Using CP2K 2026.2 at the PBE level, we have calculated the effective hole mass, band gap and formation energy of 10 crystals that contain antimony, and the table below sets them side by side. Calculations of this kind do not tell us whether all of these crystals can actually be made, and some of them exist only on paper.

| crystal | structure | hole mass (mₑ) | band gap (eV) | formation energy (eV/atom) |
|---|---|---|---|---|
| AgSbS2 | R3m | 0.68 | 0.382 | −0.1284 |
| Al3InSb2As2 | Fmm2 | 0.12 | 0.417 | −0.2725 |
| BaSrMg4Sb4 | P-3m1 | 0.19 | 0.992 | −0.7428 |
| Sc2BiSbTe4Se2 | Pm | 0.29 | 0.406 | −0.7484 |
| Bi6Sb2AsPCl2O8 | P1 | 0.94 | 0.816 | −0.8639 |
| BiSbO4 | Cmmm | 0.73 | 0.447 | −0.9598 |
| LiZn3SbO6 | R-3c | 1.97 | 1.150 | −1.2853 |
| VBi2SbO8 | I-4 | 1.27 | 2.308 | −1.4032 |
| TaNbSb2O10 | P1 | 2.57 | 1.702 | −1.8631 |
| LaSc2SbO6 | R32 | 1.79 | 1.072 | −2.7826 |

In most cases, a crystal with a larger effective hole mass has a lower formation energy, though this should be read as a tendency rather than a strict rule. The tendency does not hold for AgSbS2 and BaSrMg4Sb4. With a larger effective hole mass (0.68 mₑ against 0.19 mₑ), AgSbS2 still has a higher formation energy (−0.1284 eV/atom against −0.7428 eV/atom).